Calculations with optB88-vdW in CP2K provided the band gap and effective electron mass of the 17 sheets that contain selenium in the table.

| crystal | form | band gap (eV) | electron mass (mₑ) |
|---|---|---|---|
| Bi5SbSe9 | single layer | 0.840 | 0.119 |
| Pb8Se5S3 | single layer | 1.511 | 0.150 |
| Pb2SeS | single layer | 1.554 | 0.156 |
| Pb8SeS7 | single layer | 1.739 | 0.168 |
| HfSeS | 2 layers | 0.705 | 0.335 |
| HfSe2 | 4 layers | 0.630 | 0.348 |
| WSe2 | single layer | 1.519 | 0.350 |
| Hf3Se5S | 2 layers | 0.743 | 0.378 |
| Ge5Sn3Se5S3 | single layer | 1.029 | 0.381 |
| W2TeSe3 | single layer | 1.360 | 0.400 |
| HfPtSe2S2 | single layer | 0.600 | 0.415 |
| W2Se3S | 2 layers | 1.230 | 0.451 |
| WMoSe4 | single layer | 1.422 | 0.468 |
| Ge5Pb3Se5S3 | single layer | 0.957 | 0.478 |
| PtSnSe4 | 2 layers | 0.637 | 0.502 |
| Al2SeS | 2 layers | 1.736 | 0.509 |
| Sc2Te2Se | single layer | 0.776 | 0.557 |

The data give no indication of a systematic dependence of the effective electron mass on the band gap. For the 4 crystals that contain lead, the mean effective electron mass is 0.238 mₑ. For the remaining crystals it is 0.401 mₑ. Sc2Te2Se has the largest effective electron mass of all entries, 0.557 mₑ, while Bi5SbSe9 has the smallest effective electron mass, 0.119 mₑ.